Calculated values of the longitudinal speed of sound, elastic constant C11 and transverse speed of sound for 7 crystals with the antifluorite structure are collected in the table. The calculations used optB88-vdW in VASP. Only the formula is needed for the mean atomic mass, so it does not depend on the calculations.

| crystal | longitudinal speed of sound (km/s) | mean atomic mass (u) | C11 (GPa) | transverse speed of sound (km/s) |
|---|---|---|---|---|
| Li2O | 9.377 | 10.0 | 205 | 5.93 |
| Al2Co | 6.632 | 37.6 | 189 | 3.46 |
| Al2Au | 4.524 | 83.6 | 138 | 2.24 |
| Li2S | 7.265 | 15.3 | 85 | 4.53 |
| Ga2Au | 3.038 | 112.1 | 80 | 1.25 |
| Li2Se | 4.980 | 31.0 | 67 | 3.08 |
| Li2Te | 3.911 | 47.2 | 48 | 2.36 |

For the elastic constant C11, the extremes are Li2O at 205 GPa and Li2Te at 48 GPa. On the whole, the elastic constant C11 is higher where the longitudinal speed of sound is higher. Compare Li2S with Al2Co. The longitudinal speed of sound of Li2S is higher (7.265 km/s against 6.632 km/s), while its elastic constant C11 is lower (85 GPa against 189 GPa). The series Li2O 205 GPa, Li2S 85 GPa, Li2Se 67 GPa, Li2Te 48 GPa replaces one element by the next in its group, and each step lowers the elastic constant C11.